Calculations with PBEsol in GPAW 26.7.0 gave the formation energies listed here for 11 crystals of four elements. The mean atomic mass is not a calculated result but follows from the formula.

\begin{tabular}{lrrr}
\hline
crystal & structure & formation energy (eV/atom) & mean atomic mass (u) \\
\hline
Ni5AgAu7Sb3 & Amm2 & 0.087 & 134 \\
Au3Pd2Si3Bi2 & P2/m & -0.066 & 131 \\
GaInBiAs & R3m & -0.084 & 117 \\
Al2Ga5InSb8 & Cm & -0.107 & 93 \\
ZnAg2SnS4 & Aem2 & -0.391 & 66 \\
Ti2PdPtSi4 & Pm & -0.562 & 64 \\
Nb2Al5Cu2Rh5 & P4mm & -0.685 & 69 \\
TaW2MoP4 & Cm & -0.687 & 96 \\
ZnAl3Pd2Pt2 & Fmm2 & -0.834 & 94 \\
Ca2Hf2SiCl5 & Immm & -1.579 & 64 \\
BaMgIrO4 & I4mm & -1.615 & 60 \\
\hline
\end{tabular}

A higher mean atomic mass is, as a rule, accompanied by a higher formation energy. TaW2MoP4 and ZnAg2SnS4 go against this tendency. The mean atomic mass of TaW2MoP4 is higher (96 u against 66 u), yet its formation energy is lower: −0.687 eV/atom against −0.391 eV/atom. At 0.087 eV/atom, the formation energy of Ni5AgAu7Sb3 is the highest in the table. The lowest is that of BaMgIrO4, at −1.615 eV/atom.